### Calculated values: lattice parameter b and mean nearest-neighbour distance of crystals of space group Pmmn that contain carbon

Listed here are the lattice parameter b and mean nearest-neighbour distance of 12 crystals of space group Pmmn that contain carbon. Each value was computed with MACE-MPA-0 in MACE.

```
crystal,b (Å),mean nearest-neighbour distance (Å)
ZrTa2C3,4.54,2.24
Nb2SiC,4.71,2.25
HfNb3C4,5.30,2.26
Zr2SiC,5.09,2.37
ZrNbC2,4.62,2.28
Ti2SiC,4.70,2.18
ZrTiC2,4.57,2.23
Hf2SiC,5.04,2.34
Hf2CN,4.56,2.27
Nb3CN2,4.45,2.20
Ti2CN,4.27,2.12
TiTaC2,4.39,2.18
```

Crystals with a larger lattice parameter b mostly have a larger mean nearest-neighbour distance too. Ti2SiC and ZrTa2C3 go against this. The lattice parameter b of Ti2SiC is larger, 4.70 Å against 4.54 Å. Yet its mean nearest-neighbour distance is smaller, 2.18 Å against 2.24 Å.

Crystals that contain hafnium, 3 of them, have a mean lattice parameter b of 4.97 Å. The remaining ones have a mean of 4.59 Å. The lattice parameter b shows no steady trend along Ti2SiC 4.70 Å, Zr2SiC 5.09 Å, Hf2SiC 5.04 Å, where one element moves down its group.